How crystals with the rock-salt structure compare in density, mean nearest-neighbour distance and band gap

Using GPAW and PBEsol+D3(BJ), we calculated the density, mean nearest-neighbour distance and band gap for 15 crystals with the rock-salt structure, and the table shows the results. Mean atomic masses need no calculations of this kind, since the formula fixes them. With PBEsol+D3(BJ), calculated band gaps are usually lower than the measured ones.

<table>
<tr><th>crystal</th><th>density (g/cm³)</th><th>mean nearest-neighbour distance (Å)</th><th>band gap (eV)</th><th>mean atomic mass (u)</th></tr>
<tr><td>InSb</td><td>7.507</td><td>2.97</td><td>0.000</td><td>118.3</td></tr>
<tr><td>GeC</td><td>7.038</td><td>2.15</td><td>0.000</td><td>42.3</td></tr>
<tr><td>LaS</td><td>5.989</td><td>2.87</td><td>0.000</td><td>85.5</td></tr>
<tr><td>SiC</td><td>4.111</td><td>2.01</td><td>0.000</td><td>20.0</td></tr>
<tr><td>AgF</td><td>7.446</td><td>2.42</td><td>0.000</td><td>63.4</td></tr>
<tr><td>InN</td><td>8.750</td><td>2.30</td><td>0.197</td><td>64.4</td></tr>
<tr><td>ZnO</td><td>7.108</td><td>2.12</td><td>0.968</td><td>40.7</td></tr>
<tr><td>SrTe</td><td>5.185</td><td>3.25</td><td>1.451</td><td>107.6</td></tr>
<tr><td>SrS</td><td>3.862</td><td>2.95</td><td>2.241</td><td>59.8</td></tr>
<tr><td>LiH</td><td>0.882</td><td>1.96</td><td>2.666</td><td>4.0</td></tr>
<tr><td>CaO</td><td>3.515</td><td>2.37</td><td>3.569</td><td>28.0</td></tr>
<tr><td>AlN</td><td>4.169</td><td>2.01</td><td>4.659</td><td>20.5</td></tr>
<tr><td>KF</td><td>2.704</td><td>2.61</td><td>6.393</td><td>29.0</td></tr>
<tr><td>NaF</td><td>2.926</td><td>2.28</td><td>6.412</td><td>21.0</td></tr>
<tr><td>LiF</td><td>2.688</td><td>2.00</td><td>9.085</td><td>13.0</td></tr>
</table>

Of all the crystals here, InN has the highest density (8.750 g/cm³) and LiH the lowest (0.882 g/cm³). The density generally follows the mean atomic mass. Crystals with a higher mean atomic mass mostly show a higher density, even if not all of them do. Compare KF with SiC. KF has a higher mean atomic mass, 29.0 u against 20.0 u, and still its density, at 2.704 g/cm³, is lower than that of SiC, at 4.111 g/cm³. Why is KF less dense than SiC when its atoms are heavier? The larger volume per atom, 17.836 Å³ against 8.098 Å³, explains it. Density is simply mean atomic mass divided by volume per atom, and here the volume wins. SrTe and AgF break the pattern too: SrTe has the higher mean atomic mass (107.6 u against 63.4 u), yet its density is lower than that of AgF (5.185 g/cm³ against 7.446 g/cm³). SrTe is the less dense of the two even though its atoms are heavier. The reason is that they take up more room: 34.461 Å³ per atom against 14.147 Å³ for AgF. Density is mean atomic mass divided by volume per atom, so the extra volume more than cancels the extra mass.